Below are 14 crystals that contain sulfur. We calculated their volume per atom, Debye temperature and longitudinal speed of sound with PBEsol+D3(BJ), using SIESTA 5.4.2.

| crystal | structure | volume per atom (Å³) | elastic Debye temperature (K) | longitudinal speed of sound (km/s) |
|---|---|---|---|---|
| MgS | rock salt | 17.01 | 604 | 7.7 |
| Mg3CdS4 | P-43m | 22.92 | 279 | 5.3 |
| Zn4SeS3 | P-43m | 19.92 | 334 | 5.2 |
| MgZnIn4S8 | F-43m | 21.64 | 285 | 5.0 |
| MgCdS2 | P-4m2 | 23.37 | 251 | 4.9 |
| Mg4CdSe3S2 | I-4m2 | 24.89 | 240 | 4.7 |
| Zn5Te2S3 | I-4m2 | 22.41 | 262 | 4.4 |
| MgCd3S4 | P-43m | 23.87 | 218 | 4.4 |
| Li2CdSnS4 | I-42m | 21.42 | 245 | 4.2 |
| Ca8Bi4SO | Cmmm | 26.95 | 272 | 4.2 |
| Zn4Te2SeS | P-42m | 24.17 | 238 | 4.1 |
| Cd3HgSe2S2 | Pmm2 | 26.05 | 161 | 3.6 |
| HgS | zinc blende | 25.22 | 149 | 3.3 |
| Cs4SeS4 | P-43m | 34.85 | 150 | 2.8 |

The volume per atom spans from 17.01 Å³ for MgS to 34.85 Å³ for Cs4SeS4. As a rule, a larger volume per atom comes with a lower longitudinal speed of sound. There may be exceptions. Take MgCdS2 and Li2CdSnS4. The volume per atom of MgCdS2 is larger (23.37 Å³ vs. 21.42 Å³), but its longitudinal speed of sound is higher (4.9 km/s vs. 4.2 km/s). This goes against the trend. Some of these crystals are known only on paper. These calculations do not tell us which ones can be made.